Using VASP 6.6.1 with PBEsol, the density, mean nearest-neighbour distance and band gap were calculated for 9 crystals of space group C2/m that contain thallium. The table shows the results. Unlike the other columns, the mean atomic mass is not calculated but taken from the formula. Compared with measurement, band gaps from PBEsol are usually too small.

| crystal | density (g/cm³) | mean nearest-neighbour distance (Å) | mean atomic mass (u) | band gap (eV) |
|---|---|---|---|---|
| Tl2TeO3 | 7.73 | 2.1383 | 97 | 2.152 |
| Tl2CO3 | 7.67 | 1.7737 | 78 | 2.375 |
| Tl2BiSbS4 | 7.07 | 2.8570 | 108 | 0.000 |
| TlCu7O4 | 6.95 | 1.8903 | 59 | 0.522 |
| NaTlSb2Te4 | 6.43 | 3.0879 | 123 | 0.405 |
| NaTlSb2Se4 | 6.15 | 2.8630 | 98 | 0.187 |
| NaTlSb2S4 | 5.22 | 2.6984 | 75 | 0.243 |
| Ti5TlS8 | 4.66 | 2.4578 | 50 | 0.000 |
| Na6ZnTl2 | 3.93 | 3.0052 | 68 | 0.000 |

The series NaTlSb2S4 0.243 eV, NaTlSb2Se4 0.187 eV, NaTlSb2Te4 0.405 eV replaces one element by the next in its group, yet the band gap rises at some steps and falls at others. A larger band gap mostly goes with a higher density in this table. The tendency does not hold for NaTlSb2S4 and Tl2BiSbS4: NaTlSb2S4 has the larger band gap, 0.243 eV against 0.000 eV, but a lower density, 5.22 g/cm³ against 7.07 g/cm³.